This table gives the mean nearest-neighbour distance and minimum optical phonon frequency of 9 crystals of space group I4/mmm. All values were calculated with MACE-MPA-0 using MACE.

| crystal | mean nearest-neighbour distance (Å) | min. optical phonon at Γ (cm⁻¹) |
|---|---|---|
| SrAl4 | 2.799 | 93.68 |
| CeCu2Si2 | 2.542 | 78.34 |
| AgW4 | 2.708 | 76.21 |
| Au8Pt | 2.908 | 62.67 |
| NaLaBi | 3.332 | 49.29 |
| Sc2Al2As3N | 2.341 | −77.84 |
| MoC2 | 1.694 | −130.54 |
| Ga3InN4 | 2.131 | −150.08 |
| W4N3 | 2.136 | −218.35 |

The mean nearest-neighbour distance and the minimum optical phonon frequency mostly rise together in this table: a larger mean nearest-neighbour distance usually goes with a higher minimum optical phonon frequency. This does not hold for NaLaBi and CeCu2Si2. Although the mean nearest-neighbour distance of NaLaBi is larger (3.332 Å compared with 2.542 Å), its minimum optical phonon frequency of 49.29 cm⁻¹ is lower than the 78.34 cm⁻¹ of CeCu2Si2. I obtain the highest minimum optical phonon frequency for SrAl4, with 93.68 cm⁻¹, and the lowest for W4N3, with −218.35 cm⁻¹. Of the crystals in the table, 3 contain nitrogen. Their mean minimum optical phonon frequency is −148.76 cm⁻¹, while that of the others is 38.28 cm⁻¹.

In this table I list negative frequencies for imaginary modes. An imaginary frequency shows that the structure is not stable in this form.